The distance to the site's neighbours, maximum gap near the Fermi level and change in volume per atom of 11 indium-doped crystals were calculated with PBE, using the unnamed plane-wave code, and are given in the table.

```
crystal     crystal structure                      defect  mean distance to neighbours (Å)  max. gap near the Fermi level (eV)  change in volume (%)
Na3ScCl6               P2_1/c  In-doped, cell of 40 atoms                             2.56                                3.85                   0.6
ZrNiF6                  Fm-3m  In-doped, cell of 32 atoms                             2.10                                1.23                   1.6
SiGe                       P1  In-doped, cell of 48 atoms                             2.58                                0.29                   1.3
MgRh2O4                spinel  In-doped, cell of 56 atoms                             2.16                                0.24                   1.4
MgZnCd4Te6                 Cm  In-doped, cell of 36 atoms                             2.96                                0.63                   1.1
HfTiPb2O6                P4mm  In-doped, cell of 30 atoms                             2.67                                0.82                   0.1
Zn2Cd3S5                   Cm  In-doped, cell of 30 atoms                             2.58                                1.12                   1.3
HfTiNi2Sn2             Pmn2_1  In-doped, cell of 24 atoms                             2.87                                0.40                   0.3
Mg2Zn3O5                 Imm2  In-doped, cell of 30 atoms                             2.12                                1.09                   2.9
Si3Ge2                   C2/m  In-doped, cell of 40 atoms                             2.58                                0.40                   1.1
MgZn2O3                  P3m1  In-doped, cell of 36 atoms                             2.11                                0.69                   2.5
```

Change in volume per atom is largest for In-doped Mg2Zn3O5 (2.9 %) and smallest for In-doped HfTiPb2O6 (0.1 %). Change in volume per atom tends to be smaller where distance to the site's neighbours is larger. Compare In-doped SiGe and In-doped Na3ScCl6. In-doped SiGe has a larger distance to the site's neighbours (2.58 Å vs 2.56 Å), but its change in volume per atom is larger: 1.3 % vs 0.6 %. The 4 crystals that contain magnesium have a mean change in volume per atom of 2.0 %, the rest 0.9 %. Similar distance to the site's neighbours, different change in volume per atom: In-doped ZrNiF6 at 2.10 Å and 1.6 %, In-doped Mg2Zn3O5 at 2.12 Å and 2.9 %.